### Results for crystals that contain lead: longitudinal speed of sound and elastic constant C44

Each of the 14 crystals that contain lead below was calculated with PET-MAD-S 1.6 in UPET, and the table gives the resulting longitudinal speed of sound and elastic constant C44.

| crystal | structure | longitudinal speed of sound (km/s) | C44 (GPa) |
|---|---|---|---|
| SnPbB12 | P4/mmm | 7.142 | 45 |
| Mg3Pb5SeS7 | R3m | 4.101 | 44 |
| Pb5SeS4 | R-3m | 3.444 | 41 |
| MgPb3Se4 | R-3m | 3.379 | 35 |
| Si3Ge2PbC2 | P3m1 | 5.251 | 35 |
| Si4GePb | P3m1 | 5.039 | 34 |
| Cd2PbSe3 | P-3m1 | 3.581 | 31 |
| Ge3Pb | P6_3mc | 3.653 | 22 |
| CdPb3S4 | Pm-3m | 3.752 | 19 |
| MgPbAsP | R3m | 3.819 | 18 |
| ZnPbS2 | R3m | 3.466 | 13 |
| CaPb2P2 | P-3m1 | 2.887 | 7 |
| Cs2SnPbCl6 | Fm-3m | 3.132 | 5 |
| CsPbI3 | cubic perovskite | 2.312 | 4 |

No crystal here has an elastic constant C44 above that of SnPbB12, which is 45 GPa, and none has one below that of CsPbI3, which is 4 GPa. On the whole, the elastic constant C44 rises with the longitudinal speed of sound: where the longitudinal speed of sound is higher, the elastic constant C44 tends to be higher too. Compare MgPbAsP and MgPb3Se4: the longitudinal speed of sound is 3.819 km/s for MgPbAsP and 3.379 km/s for MgPb3Se4, while the elastic constant C44 is 18 GPa and 35 GPa. So here the higher longitudinal speed of sound goes with the lower elastic constant C44. The longitudinal speed of sound is almost equal for Pb5SeS4 (3.444 km/s) and ZnPbS2 (3.466 km/s), but the elastic constant C44 is 41 GPa for the first and 13 GPa for the second.